## Calculated volume per atom, density of states near the Fermi level and density for crystals that contain iron

Using VASP with PBE, the volume per atom, density of states near the Fermi level and density were calculated for 7 crystals that contain iron, and the results are collected in the table below.

| crystal | structure | volume per atom (Å³) | DOS within 0.2 eV of the Fermi level (states/eV per atom) | density (g/cm³) |
|---|---|---|---|---|
| V3Fe3Sn2 | P-6m2 | 14.72 | 0.82 | 7.87 |
| FeBS3 | R-3c | 13.93 | 0.50 | 3.88 |
| Fe2Co3Au3 | P-4m2 | 13.88 | 0.83 | 13.15 |
| Fe3Ge | Cu3Au type | 12.03 | 0.74 | 8.29 |
| Fe3Co | Cu3Au type | 11.63 | 1.31 | 8.08 |
| FeNi2 | Cmmm | 11.18 | 0.83 | 8.58 |
| Fe3C2 | I4/mmm | 9.19 | 0.97 | 6.92 |

In most cases, a crystal with a larger volume per atom has a lower density of states near the Fermi level. V3Fe3Sn2 departs from this tendency: its volume per atom is larger than that of FeBS3 (14.72 Å³ against 13.93 Å³), yet its density of states near the Fermi level is higher (0.82 states/eV per atom against 0.50 states/eV per atom). V3Fe3Sn2 has the largest volume per atom in the table (14.72 Å³), while the smallest volume per atom belongs to Fe3C2 (9.19 Å³). With 13.93 Å³ and 13.88 Å³, FeBS3 and Fe2Co3Au3 are very close in volume per atom. Their density of states near the Fermi level, however, is 0.50 states/eV per atom for FeBS3 and 0.83 states/eV per atom for Fe2Co3Au3.

It is common for PBE to give slightly too large volumes, and as a result slightly too low densities.